Here are 11 crystals of the NiAs type together with their lattice parameter c and density of states near the Fermi level. These values are calculated, not measured: the method is PBEsol, and the program is VASP 6.6.1.

| crystal | c (Å) | DOS within 0.2 eV of the Fermi level (states/eV per atom) |
|---|---|---|
| TiTe | 7.23 | 0.64 |
| NiBi | 5.17 | 0.63 |
| RhAs | 5.43 | 0.58 |
| PtS | 5.49 | 0.55 |
| SbI | 10.12 | 0.54 |
| SiSn | 7.00 | 0.52 |
| PdBi | 5.62 | 0.48 |
| PtBi | 5.48 | 0.46 |
| AgAu | 5.42 | 0.28 |
| SnTe | 7.80 | 0.20 |
| CoB | 3.75 | 0.20 |

The series NiBi 0.63 states/eV per atom, PdBi 0.48 states/eV per atom, PtBi 0.46 states/eV per atom changes only one element, moving down a group, and the density of states near the Fermi level decreases every time. Comparing density of states near the Fermi level with lattice parameter c, we find no clear relation between the two in this table. PtS and SbI have almost equal density of states near the Fermi level, 0.55 states/eV per atom and 0.54 states/eV per atom. Their lattice parameter c, however, is quite different, 5.49 Å for PtS and 10.12 Å for SbI.